## Results for iridium-doped crystals: distance to the site's neighbours, substitution energy and change in volume per atom

Listed here are distance to the site's neighbours, substitution energy and change in volume per atom for 7 iridium-doped crystals. They were obtained from calculations with UPET 0.3.1 at the PET-OMat-S level.

```
crystal   crystal structure                      defect  mean distance to neighbours (Å)  substitution energy (eV)  change in volume (%)
Ga3CoCu                P3m1  Ir-doped, cell of 30 atoms                            2.640                     −0.38                  1.79
InGaZnO4                R3m  Ir-doped, cell of 28 atoms                            2.055                      5.75                  1.79
Co                      hcp  Ir-doped, cell of 36 atoms                            2.529                      0.07                  1.26
Rh                      fcc  Ir-doped, cell of 27 atoms                            2.703                     −0.09                  0.11
TaNbRu6              P4/mmm  Ir-doped, cell of 32 atoms                            2.763                     −0.82                  0.09
Si                  diamond  Ir-doped, cell of 54 atoms                            2.324                      0.67                 −0.05
MgTa2O6            P4_2/mnm  Ir-doped, cell of 36 atoms                            1.993                      8.42                 −0.54
```

The substitution energy and the distance to the site's neighbours broadly move in opposite directions: a higher substitution energy usually comes with a smaller distance to the site's neighbours. A counterexample is Ir-doped Rh against Ir-doped Ga3CoCu: its substitution energy is higher (−0.09 eV against −0.38 eV), but its distance to the site's neighbours of 2.703 Å is larger than the 2.640 Å of Ir-doped Ga3CoCu. Of the crystals listed, Ir-doped TaNbRu6 has the largest distance to the site's neighbours, at 2.763 Å, and Ir-doped MgTa2O6 the smallest, at 1.993 Å.

Only neutral defects are considered. Atoms are exchanged with the pure elements.